### Crystals that contain fluorine: band gaps

This brief covers 6 crystals that contain fluorine. The band gaps in the table come from my optB88-vdW calculations in VASP. The crystal structures were relaxed beforehand with PBE. The column for mean atomic mass is derived from each formula, not computed.

```
crystal,structure,band gap (eV),mean atomic mass (u)
KScHg2F8,Cm,1.942,53
Cu2NF,P-4m2,0.000,40
KScCd2F8,Cm,3.598,38
FeNiF4,Cmmm,0.000,32
KScZn2F8,Cm,4.163,31
KMg2ScF8,Cm,5.080,24
```

I see a steady fall of the band gap in the series KScZn2F8 4.163 eV, KScCd2F8 3.598 eV, KScHg2F8 1.942 eV, where one element moves down its group. On the whole, a higher mean atomic mass mostly comes with a smaller band gap here. KScHg2F8 and FeNiF4 do not fit the tendency. With 53 u against 32 u, KScHg2F8 has the higher mean atomic mass, while its band gap of 1.942 eV is larger than the 0.000 eV of FeNiF4.